**Computed product of resistivity and mean free path, Drude plasma energy and formation energy in crystals of four elements**

I ran r2SCAN calculations in the unnamed code for 7 crystals of four elements, and the table gives the resulting product of resistivity and mean free path, Drude plasma energy and formation energy.

<table>
<tr><th>crystal</th><th>structure</th><th>resistivity × mean free path (×10⁻¹⁶ Ω m²)</th><th>Drude plasma energy (eV)</th><th>formation energy (eV/atom)</th></tr>
<tr><td>TiNbCN</td><td>R3m</td><td>8.53</td><td>6.5</td><td>-1.25</td></tr>
<tr><td>TiTa2CN2</td><td>P-6m2</td><td>8.92</td><td>4.4</td><td>-1.08</td></tr>
<tr><td>NbAlCuRh</td><td>P4mm</td><td>10.30</td><td>5.0</td><td>-0.49</td></tr>
<tr><td>TaWMoAs3</td><td>R3</td><td>12.25</td><td>4.4</td><td>-0.25</td></tr>
<tr><td>NbWSi2Ge2</td><td>Cmmm</td><td>18.23</td><td>4.3</td><td>-0.20</td></tr>
<tr><td>Ni2Pd2SiGe</td><td>P4mm</td><td>26.19</td><td>3.6</td><td>-0.55</td></tr>
<tr><td>WMoSi2Ge2</td><td>Cmmm</td><td>58.12</td><td>2.4</td><td>-0.16</td></tr>
</table>

Crystals with a higher formation energy mostly had a larger product of resistivity and mean free path as well. TaWMoAs3 and Ni2Pd2SiGe did not fit this. The formation energy of TaWMoAs3 was higher (-0.25 eV/atom against -0.55 eV/atom), but its product of resistivity and mean free path was smaller, 12.25 ×10⁻¹⁶ Ω m² against 26.19 ×10⁻¹⁶ Ω m².